### Results for crystals of space group Cm: minimum direct gaps

For 12 crystals of space group Cm, the minimum direct gaps were calculated with PBEsol in GPAW. The values are collected in the following table. Before these calculations, all structures were relaxed with r2SCAN. The mean atomic mass in the table is not a calculated result but follows directly from the chemical formula.

| crystal | minimum direct gap (eV) | mean atomic mass (u) |
|---|---|---|
| Al5InN6 | 2.656 | 28 |
| Sc2TiSnO7 | 4.138 | 33 |
| Sc2GeSnO7 | 3.606 | 36 |
| AlGaIn2O6 | 1.885 | 42 |
| BaMgCl2F2 | 5.034 | 45 |
| AlGaInP3 | 1.586 | 51 |
| BaMgBr2F2 | 4.071 | 60 |
| BaMgI2F2 | 2.528 | 76 |
| ZnHgS2 | 0.442 | 83 |
| Ge2TeSe | 0.660 | 88 |
| Cd6Se5S | 0.459 | 92 |
| MgCd2Te2Se | 0.925 | 97 |

For most pairs of crystals, the one with the larger minimum direct gap has the lower mean atomic mass. BaMgCl2F2 and Al5InN6 run against this tendency. BaMgCl2F2 has the larger minimum direct gap of the two (5.034 eV and 2.656 eV), while its mean atomic mass is higher (45 u and 28 u). Another counterexample is given by BaMgBr2F2 and AlGaIn2O6. With 4.071 eV, the minimum direct gap of BaMgBr2F2 is larger than the 1.885 eV of AlGaIn2O6, whereas the mean atomic mass of BaMgBr2F2, 60 u, is higher than that of AlGaIn2O6, 42 u. Of all entries, BaMgCl2F2 shows the largest minimum direct gap and ZnHgS2 the smallest, with values of 5.034 eV and 0.442 eV. When one element is exchanged for the next member further down its group, as in BaMgCl2F2 5.034 eV, BaMgBr2F2 4.071 eV, BaMgI2F2 2.528 eV, the minimum direct gap drops each time.